Table of maximum gap near the Fermi level and change in volume per atom for phosphorus-doped crystals that contain sulfur

Below are 16 phosphorus-doped crystals that contain sulfur with their maximum gap near the Fermi level and change in volume per atom. Every value comes from a PBE+D3(BJ) calculation in the unnamed code.

```
crystal      crystal structure                                                               defect  max. gap near the Fermi level (eV)  change in volume (%)
WMoSe3S                     Cm                                            P-doped, cell of 24 atoms                                 0.5                  -0.8
W2SeS3                    P3m1                                            P-doped, cell of 24 atoms                                 0.6                  -0.8
W2Mo2Se7S                   Cm                                            P-doped, cell of 24 atoms                                 0.5                  -1.6
ZrS2                 CdI2 type                                            P-doped, cell of 27 atoms                                 0.3                  -1.6
BiSb3Te4S2                 R3m                                            P-doped, cell of 30 atoms                                 0.3                  -1.2
Al2SeS                   P-6m2                                            P-doped, cell of 72 atoms                                 0.8                  -0.4
W4SeS7                    P3m1                                            P-doped, cell of 48 atoms                                 0.6                  -0.8
Hf2Sn2Se3S5                 Cm                                            P-doped, cell of 24 atoms                                 0.3                  -2.2
WMoSe2S2                  P3m1  P-doped, −1.5% biaxial strain in the (0001) plane, cell of 24 atoms                                 0.5                  -1.5
InSbTe2S                   R3m                                            P-doped, cell of 35 atoms                                 0.3                  -1.8
Mo3TeSeS4                   Cm                                            P-doped, cell of 45 atoms                                 0.6                  -1.0
WSeS                     P-6m2                                            P-doped, cell of 24 atoms                                 0.4                  -1.2
WMo3S8                    Pmm2                                            P-doped, cell of 24 atoms                                 0.4                  -1.1
ZrSeS                     C2/m                                            P-doped, cell of 36 atoms                                 0.3                  -1.0
GaS                     P6_3mc                                            P-doped, cell of 48 atoms                                 1.0                  -0.6
WS2                        R3m                                            P-doped, cell of 36 atoms                                 0.8                  -1.0
```

Crystals with a larger change in volume per atom mostly have a larger maximum gap near the Fermi level as well. The tendency does not hold for P-doped ZrSeS and P-doped W2Mo2Se7S. The change in volume per atom of P-doped ZrSeS is larger (-1.0 % against -1.6 %), but its maximum gap near the Fermi level is smaller (0.3 eV against 0.5 eV). The change in volume per atom ranges from -2.2 % for P-doped Hf2Sn2Se3S5 to -0.4 % for P-doped Al2SeS.